Crystals that contain aluminium and their maximum zone-centre phonon frequency without LO shift and minimum optical phonon frequency

We calculated the maximum zone-centre phonon frequency without LO shift and minimum optical phonon frequency of 14 crystals that contain aluminium with SevenNet-0 in SevenNet. The results are collected in the table below.

| crystal | structure | max. phonon at Γ, no LO shift (cm⁻¹) | min. optical phonon at Γ (cm⁻¹) |
|---|---|---|---|
| Cs3AlF6 | Fm-3m | 529.6 | −31.4 |
| AlGaAsN | P3m1 | 600.5 | 89.4 |
| Al2GaBSb4 | P3m1 | 463.7 | 27.3 |
| LaAl3Au | I4mm | 317.1 | 61.8 |
| Sc5AlN6 | C2/m | 609.4 | −93.5 |
| ZrAlW2C4 | C2/m | 670.4 | −114.0 |
| K2Al2TeSO2 | Pmm2 | 591.5 | 17.6 |
| AlFe3 | Fm-3m | 334.8 | 146.9 |
| Al2NiPd | P2_1/m | 319.6 | 101.3 |
| AlFe2Mo | Heusler | 313.9 | 122.9 |
| Ti3TaAl6Ni2 | P2/m | 351.6 | 53.7 |
| Lu2ScAlO6 | P4/mmm | 843.3 | −262.1 |
| Al5Co2Ru3 | P2/m | 339.1 | 92.5 |
| TiAlCo2 | P4/mmm | 322.3 | 109.7 |

- As a rule of thumb for this table, the higher the maximum zone-centre phonon frequency without LO shift, the lower the minimum optical phonon frequency. Not every pair of crystals follows it.
- AlGaAsN and Al2GaBSb4 do not follow this tendency. AlGaAsN has the higher maximum zone-centre phonon frequency without LO shift (600.5 cm⁻¹ against 463.7 cm⁻¹), but its minimum optical phonon frequency is higher (89.4 cm⁻¹ against 27.3 cm⁻¹).
- Likewise, AlFe3 does not follow the tendency when set against LaAl3Au. With 334.8 cm⁻¹, AlFe3 has the higher maximum zone-centre phonon frequency without LO shift, while LaAl3Au has 317.1 cm⁻¹. The minimum optical phonon frequency of AlFe3, however, is higher: 146.9 cm⁻¹, where LaAl3Au has 61.8 cm⁻¹.
- Among these crystals, the maximum zone-centre phonon frequency without LO shift ranges from 313.9 cm⁻¹ for AlFe2Mo to 843.3 cm⁻¹ for Lu2ScAlO6.

When a phonon frequency in the table is negative, read it as imaginary. A structure with imaginary frequencies is not stable in the form in which it was computed.